## Mean nearest-neighbour distance and work function of films with (111) faces

Listed here are 12 films with (111) faces together with their mean nearest-neighbour distance and work function. The values come from PBE calculations run in CP2K 2026.2.

| crystal | crystal structure | film | mean nearest-neighbour distance (Å) | work function (eV) |
|---|---|---|---|---|
| AgSn(111) | – | 10 Å, Sn at the surface | 2.934 | 4.057 |
| Ag(111) | – | 10 Å, Ag at the surface | 2.911 | 4.438 |
| Pd3Sn(111) | Cu3Au type | 9.3 Å | 2.841 | 4.654 |
| MnPt3(111) | Cu3Au type | 8.9 Å | 2.744 | 5.031 |
| Rh(111) | fcc | 8.9 Å | 2.691 | 4.909 |
| Cs2WCl6(111) | Fm-3m | 18.3 Å | 2.686 | 3.774 |
| Ga2Au(111) | – | 7 Å, Ga at the surface | 2.674 | 4.121 |
| GaAuGe(111) | – | 7 Å, Ge at the surface | 2.656 | 4.520 |
| TaRu3(111) | Cu3Au type | 8.9 Å | 2.636 | 4.859 |
| Ru(111) | fcc | 8.7 Å | 2.621 | 4.934 |
| K2WCl6(111) | Fm-3m | 5.8 Å | 2.588 | 4.116 |
| NiSi2(111) | – | 12 Å, Si at the surface | 2.331 | 4.463 |

At 2.934 Å, the mean nearest-neighbour distance of AgSn(111) is the largest in the set. At the other end is NiSi2(111), with 2.331 Å. Across these entries, the mean nearest-neighbour distance and the work function vary without an evident pattern between them. A similar mean nearest-neighbour distance does not mean a similar work function. For Rh(111) and Cs2WCl6(111), the mean nearest-neighbour distance is 2.691 Å and 2.686 Å, while the work function is 4.909 eV and 3.774 eV.